## Distance to the site's neighbours and change in volume per atom for a set of point defects in crystals that contain molybdenum

The table below lists the distance to the site's neighbours and change in volume per atom of 8 point defects in crystals that contain molybdenum, all calculated at the r2SCAN+D3(BJ) level with the unnamed code.

```
crystal    crystal structure                      defect  mean distance to neighbours (Å)  change in volume (%)
VMo3Te8                   Pm   P-doped, cell of 24 atoms                           2.3581                 -1.59
MoTeS                    R3m                    14.3% As                           2.5350                 -0.63
MoS2                P6_3/mmc                      25% Cu                           2.2984                 -0.36
WMoTe2S2                  Cm  Al-doped, cell of 36 atoms                           2.6544                  0.41
MoN                  WC type   B-doped, cell of 36 atoms                           2.1908                  0.41
NbMoS4                    Cm  Te-doped, cell of 36 atoms                           2.7314                  2.05
NbW2MoSe8               P3m1  Sb-doped, cell of 48 atoms                           2.6615                  2.11
MoSeS                 P6_3mc  Bi-doped, cell of 24 atoms                           2.6779                  5.27
```

The distance to the site's neighbours and the change in volume per atom broadly rise together: where the one is larger, the other is usually larger as well. Compare MoTeS with 14.3% As with B-doped MoN: the distance to the site's neighbours is larger for MoTeS with 14.3% As (2.5350 Å, against 2.1908 Å), whereas the change in volume per atom is smaller (-0.63 %, against 0.41 %). Averaged over the 5 crystals that contain sulfur, the distance to the site's neighbours is 2.5794 Å, compared with 2.4035 Å for the others. Of the crystals in the table, Te-doped NbMoS4 has the largest distance to the site's neighbours, at 2.7314 Å, and B-doped MoN the smallest, at 2.1908 Å. A similar distance to the site's neighbours does not guarantee a similar change in volume per atom: Sb-doped NbW2MoSe8 (2.6615 Å) and Bi-doped MoSeS (2.6779 Å) have changes in volume per atom of 2.11 % and 5.27 % respectively.